Calculated maximum atomic spin moments for crystals that contain tungsten

Here are 7 crystals that contain tungsten. The columns show maximum atomic spin moments. These are calculated values. The method is r2SCAN, and the program is Quantum ESPRESSO 7.5. Before these calculations, the structures were relaxed. The method for that step was PBEsol. The mean atomic mass is known from the formula alone. The calculations do not produce it.

| crystal | mean atomic mass (u) | max. spin moment of an atom (μB) |
|---|---|---|
| Sr2MnWO6 (Fm-3m) | 51 | 3.70 |
| BaSrMnWO6 (F-43m) | 56 | 4.12 |
| Ba2MnWO6 (Fm-3m) | 61 | 4.19 |
| FeWMoB2 (Cmmm) | 71 | 2.38 |
| TiCo4W (F-43m) | 78 | 1.71 |
| Co2W (I4/mmm) | 101 | 1.24 |
| CoW6Mo (P-6m2) | 157 | 1.65 |

There is an inverse trend here. Where the mean atomic mass is higher, the maximum atomic spin moment is mostly smaller. Not every pair fits. Ba2MnWO6 has the higher mean atomic mass, 61 u compared with 51 u for Sr2MnWO6. Its maximum atomic spin moment, 4.19 μB, is larger than the 3.70 μB of Sr2MnWO6. The top value of the maximum atomic spin moment belongs to Ba2MnWO6: 4.19 μB. The bottom value belongs to Co2W: 1.24 μB.